## Films with (0001) faces: calculated mean nearest-neighbour distance and surface energy

This table records the calculated mean nearest-neighbour distance and surface energy for 21 films with (0001) faces. All calculations were done with PET-OMat-S in UPET.

| crystal | crystal structure | film | mean nearest-neighbour distance (Å) | surface energy (J/m²) |
|---|---|---|---|---|
| Rb3As(0001) | P6_3/mmc | 16.3 Å | 3.614 | 0.15 |
| CrSn2(0001) | P6_222 | 5.0 Å | 2.847 | 0.37 |
| Li2AgP(0001) | P6_3/mmc | 7.6 Å | 2.529 | 0.44 |
| EuMg2Bi2(0001) | P-3m1 | 7.6 Å | 2.975 | 0.45 |
| Sr3AlN3(0001) | P6_3/m | 10.7 Å | 2.166 | 0.48 |
| Ce2O3(0001) | P-3m1 | 5.9 Å | 2.383 | 0.62 |
| Ag(0001) | R-3m | 7.1 Å | 2.926 | 0.72 |
| Mg3Au(0001) | P-3c1 | 8.6 Å | 2.800 | 0.76 |
| AlGaO3(0001) | R-3 | 4.4 Å | 1.826 | 1.02 |
| MgCuO3(0001) | R-3 | 4.6 Å | 1.935 | 1.03 |
| Sc3Cd(0001) | P6_3/mmc | 10.4 Å | 3.103 | 1.10 |
| Mn3Sn(0001) | P6_3/mmc | 4.3 Å | 2.563 | 1.20 |
| Y2O3(0001) | R-3c | 10.0 Å | 2.175 | 1.32 |
| Mn3Ge(0001) | P6_3/mmc | 4.2 Å | 2.515 | 1.53 |
| HfTi3(0001) | P6_3/mmc | 4.7 Å | 2.709 | 1.53 |
| Al3Ni2(0001) | P-3m1 | 14.7 Å | 2.428 | 1.67 |
| Hf(0001) | hcp | 12.6 Å | 3.101 | 1.84 |
| Ge3N4(0001) | P6_3/m | 6.2 Å | 1.795 | 1.88 |
| Ru(0001) | hcp | 4.3 Å | 2.529 | 2.37 |
| IrRu2(0001) | CdI2 type | 6.6 Å | 2.661 | 2.75 |
| TiW4(0001) | R-3m | 9.2 Å | 2.598 | 3.32 |

Comparing the surface energy with the mean nearest-neighbour distance gave no clear pattern for the crystals in the table. The highest surface energy in the table was found for TiW4(0001) (3.32 J/m²), the lowest surface energy for Rb3As(0001) (0.15 J/m²).